Crystals of space group P6_422: calculated volume per atom and band gap

We calculated the volume per atom and band gap of 8 crystals of space group P6_422 with PBEsol, using Quantum ESPRESSO 7.5, and the results are collected in the table.

| crystal | volume per atom (Å³) | band gap (eV) |
|---|---|---|
| CO2 | 8.09 | 6.24 |
| VSi2 | 12.44 | 0.00 |
| TaSi2 | 14.29 | 0.00 |
| NbSi2 | 14.37 | 0.00 |
| BSbO4 | 14.58 | 2.21 |
| GeO2 | 16.45 | 3.21 |
| ZnTe | 25.07 | 0.47 |
| MgTe | 29.38 | 1.67 |

In this set, the band gap does not follow the volume per atom in any recognisable way. The 3 crystals that contain oxygen have a mean volume per atom of 13.04 Å³, the others one of 19.11 Å³.